## Maximum zone-centre phonon frequency without LO shift and formation energy of crystals that contain zinc

The maximum zone-centre phonon frequency without LO shift and formation energy given here for 13 crystals that contain zinc are results of PET-OMat-S calculations run in UPET 0.3.1.

```
crystal    structure  max. phonon at Γ, no LO shift (cm⁻¹)  formation energy (eV/atom)
Zn4PbSe5         R3m                                215.00                      −0.615
MnZnS2         P-3m1                                271.13                      −0.509
Mn3ZnSe3S         Pm                                270.09                      −0.498
Zn2Al3Ni5     P4/mmm                                340.36                      −0.494
Ti3Zn5        P4/mmm                                238.49                      −0.191
Zn2Ni6C        Fm-3m                                657.05                      −0.186
Zn3SnTe4      P4/mmm                                122.69                      −0.178
Zn2Cu3          Immm                                210.09                      −0.082
MgZn2Ag      Heusler                                226.11                      −0.071
HfZn3          Fm-3m                                174.87                      −0.066
TaMnZn          Ama2                                363.89                      −0.046
Mn3Zn2Ga      P4/mmm                                243.41                      −0.041
Zn2Cu5          R-3m                                238.76                      −0.029
```

The table shows no clear relation between the maximum zone-centre phonon frequency without LO shift and the formation energy.